The table below lists the linear thermal expansion coefficient at 300 K, shear modulus, Poisson's ratio and entropy at 298 K of 8 crystals of three elements, all calculated with PBEsol in VASP 6.6.1.

| crystal | structure | linear thermal expansion at 300 K (×10⁻⁶/K) | shear modulus (GPa) | Poisson's ratio | entropy at 298 K (J/(K·mol of atoms)) |
|---|---|---|---|---|---|
| Sr3PbO | Pm-3m | 16 | 38 | 0.180 | 40.9 |
| ScGaCu2 | Heusler | 16 | 43 | 0.339 | 35.3 |
| HfGeO4 | I4_1/a | 4 | 100 | 0.315 | 16.9 |
| Cd3PbF8 | Pm-3m | 20 | 27 | 0.378 | 30.2 |
| ZrTi3O8 | C222 | 5 | 49 | 0.381 | 18.2 |
| HfSnO4 | I4_1md | 3 | 95 | 0.302 | 19.6 |
| Sc3HfB8 | P6/mmm | 5 | 220 | 0.121 | 11.7 |
| LuMg3Sc2 | P-3m1 | 14 | 27 | 0.271 | 35.0 |

There is no obvious link between Poisson's ratio and shear modulus among these crystals. The highest Poisson's ratio in the table belongs to ZrTi3O8 (0.381). The lowest Poisson's ratio belongs to Sc3HfB8 (0.121).